## Films with (0001) faces that contain oxygen: minimum direct gap, ionisation energy and electron affinity

For 8 films with (0001) faces that contain oxygen, minimum direct gap, ionisation energy and electron affinity were calculated with HSE06@PBE using GPAW 26.7.0. The results are given below. All structures were first relaxed with PBE and then used as input.

```
crystal       crystal structure    film  minimum direct gap (eV)  ionisation energy (eV)  electron affinity (eV)
MgGeO3(0001)                R-3   4.6 Å                      4.9                    6.41                    1.57
MgSiO3(0001)                R-3   9.1 Å                      5.7                    6.49                    0.93
MgSnO3(0001)                R-3  19.0 Å                      4.4                    7.45                    3.11
Y2O3(0001)                P-3m1   5.9 Å                      5.7                    7.60                    2.09
Al2O3(0001)                R-3c  17.5 Å                      6.5                    7.87                    1.40
AlGaO3(0001)                R-3   8.9 Å                      5.2                    7.88                    2.65
ZnSnO3(0001)                R-3   9.5 Å                      3.6                    8.30                    4.72
Ga2O3(0001)                R-3c   6.8 Å                      4.5                    8.40                    3.89
```

Minimum direct gap and electron affinity tend to move in opposite directions here. Crystals with a larger minimum direct gap mostly show a smaller electron affinity. Compared with MgGeO3(0001), Y2O3(0001) has a larger minimum direct gap (5.7 eV against 4.9 eV) but a larger electron affinity (2.09 eV against 1.57 eV), contrary to the tendency.